We calculated the elastic constant C13, formation energy and Poisson's ratio for 14 crystals that contain iron with PBEsol in Quantum ESPRESSO 7.5, and the results are listed below.

| crystal | structure | C13 (GPa) | formation energy (eV/atom) | Poisson's ratio |
|---|---|---|---|---|
| FePd3 | P4/mmm | 164.44 | -0.088 | 0.326 |
| Sc2Fe | I4/mcm | 62.17 | -0.064 | 0.391 |
| Ti2Fe | I4/mcm | 99.62 | -0.192 | 0.428 |
| FeNiPt2 | P4/mmm | 189.75 | -0.201 | 0.304 |
| ZrFe2Si2 | I4/mmm | 155.51 | -0.735 | 0.293 |
| Fe3N | P-6m2 | 147.01 | -0.100 | 0.287 |
| BaFe2P2 | I4/mmm | 65.13 | -0.891 | 0.241 |
| LiFeN | P6_3mc | 32.83 | -0.412 | 0.298 |
| SrFe2As2 | I4/mmm | 65.85 | -0.566 | 0.261 |
| SrFeO2 | P4/mmm | 67.22 | -2.030 | 0.220 |
| V2AlFe3 | P4/mmm | 150.79 | -0.332 | 0.287 |
| SrFe2P2 | I4/mmm | 65.31 | -0.900 | 0.228 |
| CaFe2As2 | I4/mmm | 62.92 | -0.569 | 0.238 |
| FeNi | P4/mmm | 164.60 | -0.064 | 0.289 |

Of all the crystals in the table, Ti2Fe has the highest Poisson's ratio, 0.428, and SrFeO2 has the lowest, 0.220. As a general tendency, the formation energy is higher where the Poisson's ratio is higher. Ti2Fe and FeNi go against this. With 0.428, Ti2Fe has the higher Poisson's ratio (for FeNi it is 0.289), but the formation energy of Ti2Fe, -0.192 eV/atom, is lower than that of FeNi, -0.064 eV/atom. The 3 crystals that contain strontium have a mean Poisson's ratio of 0.236. For the others, the mean is 0.307.